Computed density and mean nearest-neighbour distance of crystals of space group R-3c

The table that follows gives calculated values of density and mean nearest-neighbour distance for 7 crystals of space group R-3c. All calculations were run in VASP 6.6.1 with PBE.

| crystal | density (g/cm³) | mean nearest-neighbour distance (Å) |
|---|---|---|
| Rb3InO2 | 3.3 | 2.494 |
| In2S3 | 4.7 | 2.593 |
| Ag3BSe3 | 5.6 | 2.279 |
| Rb3AgO2 | 4.2 | 2.454 |
| Rb3CuO2 | 4.0 | 2.371 |
| LiOsO3 | 8.1 | 1.926 |
| CsRb3PbCl6 | 3.3 | 3.105 |

The table shows a general tendency for the mean nearest-neighbour distance to decrease with increasing density, even if individual crystals depart from it. Counter to this trend, the density of In2S3 (4.7 g/cm³) is higher than that of Rb3CuO2 (4.0 g/cm³), and yet the mean nearest-neighbour distance of In2S3 (2.593 Å) is larger than that of Rb3CuO2 (2.371 Å). Of the crystals listed, 4 contain rubidium. Their mean density is 3.7 g/cm³, against 6.1 g/cm³ for the remainder.